Here we collect 11 point defects in crystals that contain lanthanum. For each, the maximum gap near the Fermi level, distance to the site's neighbours and change in volume per atom were calculated with PBE, using VASP 6.6.1.

```
crystal    crystal structure                                            defect  max. gap near the Fermi level (eV)  mean distance to neighbours (Å)  change in volume (%)
La2O3                  P-3m1                        Gd-doped, cell of 30 atoms                                 3.4                             2.47                −1.089
LaAgO2                  R-3m                        Ce-doped, cell of 28 atoms                                 2.9                             2.39                −0.672
KLaTi2O6                Amm2                         F-doped, cell of 30 atoms                                 2.1                             2.08                 0.229
LaHO                  P4/nmm                                           6.25% N                                 2.0                             2.47                 0.381
La2PbS4                I-42d                        Sb-doped, cell of 28 atoms                                 1.2                             3.12                 1.046
LaYO3                   P3m1  25% Ti, −1.2% biaxial strain in the (0001) plane                                 2.8                             1.90                 1.059
LaTaSi2O8              I-4m2                        Ge-doped, cell of 36 atoms                                 2.9                             1.78                 1.165
LaGdSO2                 P3m1                                           16.7% F                                 2.7                             2.51                 1.437
LaTaO4                Cmc2_1                                           12.5% N                                 2.2                             2.04                 1.641
RbLaO2                  R-3m                         P-doped, cell of 28 atoms                                 2.1                             2.97                 4.630
LaYTa2O8                  P2                                          12.5% Cl                                 3.8                             2.50                17.365
```

For the change in volume per atom, the two extremes are LaYTa2O8 with 12.5% Cl, at 17.365 %, and Gd-doped La2O3, at −1.089 %. For this set of crystals, the distance to the site's neighbours and the change in volume per atom vary without any clear link between them. The 3 crystals that contain tantalum have a mean change in volume per atom of 6.724 %, while the others have a mean of 0.878 %.